Crystals that contain tin, calculated formation energy and mean nearest-neighbour distance

For 15 crystals that contain tin, VASP calculations at the PBE+D3 level give the formation energy and mean nearest-neighbour distance shown below.

| crystal | structure | formation energy (eV/atom) | mean nearest-neighbour distance (Å) |
|---|---|---|---|
| Cs2Sn2Br3Cl3 | P-4m2 | -1.5586 | 3.0667 |
| Cs2Sn2Br3Cl3 | Pmmm | -1.5612 | 3.0584 |
| Cs2Sn2Br3Cl3 | P4mm | -1.5603 | 3.0534 |
| Li2AgSn2 | I4_1/amd | -0.3170 | 2.7395 |
| SnSeS | P3m1 | -0.4154 | 2.6477 |
| SiGeSn2 | P-4m2 | 0.0976 | 2.6437 |
| Cu6SnSb | Pmm2 | 0.0231 | 2.6145 |
| CdSnAsP | I2_12_12_1 | -0.1471 | 2.5710 |
| CdSnP2 | I-42d | -0.1527 | 2.5388 |
| Rb2Sn2H5Br | P4/mmm | -0.1684 | 2.4700 |
| Cu2ZnSnS4 | I-42m | -0.5418 | 2.3176 |
| Ba2SnPbO6 | P4/mmm | -2.0095 | 2.2758 |
| SnH5CI3N2 | Amm2 | -0.4733 | 1.7203 |
| SnH5CBr3N2 | Amm2 | -0.5625 | 1.6387 |
| SnH5CN2Cl3 | Amm2 | -0.6123 | 1.5583 |

The formation energy is highest for SiGeSn2, at 0.0976 eV/atom, and lowest for Ba2SnPbO6, at -2.0095 eV/atom. No clear link between formation energy and mean nearest-neighbour distance appears here. Averaged over the 3 crystals that contain caesium, the formation energy is -1.5600 eV/atom. Over the remaining crystals it is -0.4399 eV/atom.